### Computed maximum atomic spin moment and gap between filled and empty levels for point defects in crystals that contain oxygen

This section records the maximum atomic spin moment and gap between filled and empty levels calculated for 10 point defects in crystals that contain oxygen. All values came from rSCAN calculations carried out in VASP. Relaxation of the crystal structures had been carried out beforehand with r2SCAN.

| crystal | crystal structure | defect | max. spin moment of an atom (μB) | gap between filled and empty levels (eV) |
|---|---|---|---|---|
| HfO2 | I4_1/amd | Hf vacancy, cell of 29 atoms | 0.6 | 0.9 |
| Si3SnO8 | Cmmm | Si vacancy (site 1 of 2), cell of 23 atoms | 0.5 | 0.0 |
| Fe2Se3O9 | P6_3/m | O interstitial, cell of 29 atoms | 4.1 | 1.1 |
| MgZnO2 | Cm | Mg vacancy (site 1 of 3), cell of 35 atoms | 0.3 | 0.0 |
| ZnCdO2 | Cm | 25% Cu | 0.6 | 0.1 |
| WSnO5 | C2 | Bi-doped, cell of 28 atoms | 0.2 | 0.0 |
| MnWO4 | P2/c | W vacancy, cell of 23 atoms | 3.8 | 0.3 |
| Mg2Zr3O8 | P6_3mc | Mg-on-Zr antisite, cell of 26 atoms | 0.7 | 1.2 |
| BaWO4 | I4_1/a | Cl-doped, cell of 24 atoms | 0.8 | 1.3 |
| ZrHfSi2O8 | P-4m2 | 12.5% N | 0.6 | 1.0 |

The maximum atomic spin moment and the gap between filled and empty levels generally rose together: a larger maximum atomic spin moment mostly went with a larger gap between filled and empty levels. Compared with Cl-doped BaWO4, the O interstitial in Fe2Se3O9 had a larger maximum atomic spin moment, 4.1 μB against 0.8 μB, and yet a smaller gap between filled and empty levels, 1.1 eV against 1.3 eV, contrary to the tendency.